**Volume per atom and density for crystals of space group P1**

Set: 7 crystals of space group P1. Quantities: volume per atom and density. Source: LDA calculations in the unnamed code. Mean atomic mass comes from the formula, not from the calculations.

```
crystal  volume per atom (Å³)  mean atomic mass (u)  density (g/cm³)
Ta                         18                180.95             17.0
SnO                        20                 67.35              5.6
InP                        25                 72.90              4.8
C                           6                 12.01              3.6
ScAl3N4                    11                 22.74              3.5
AlN                        10                 20.49              3.3
Al2O3                      13                 20.39              2.6
```

The volume per atom spans from 6 Å³ for C to 25 Å³ for InP. In most cases, where the volume per atom is larger, the mean atomic mass is higher. Compare SnO and Ta. SnO has the larger volume per atom, 20 Å³ against 18 Å³. Its mean atomic mass, 67.35 u, is still lower than the 180.95 u of Ta. Split the table by whether the crystals contain aluminium. The 3 that do have a mean volume per atom of 11 Å³. The others have 17 Å³.